Calculations with rVV10 in the unnamed plane-wave code give the mean nearest-neighbour distance and band gap of 8 crystals with the zinc-blende structure, collected in the table.

```
crystal  mean nearest-neighbour distance (Å)  band gap (eV)
GeSn                                    2.71          0.000
GeS                                     2.65          0.000
SnO                                     2.38          0.000
BAs                                     2.09          1.281
GaN                                     1.98          1.363
BP                                      1.98          1.392
SiC                                     1.90          1.593
BN                                      1.58          4.678
```

In most cases, the band gap is smaller where the mean nearest-neighbour distance is larger. The mean nearest-neighbour distance grows steadily as one element descends its group: BN 1.58 Å, BP 1.98 Å, BAs 2.09 Å. The mean nearest-neighbour distance spans from 1.58 Å for BN to 2.71 Å for GeSn.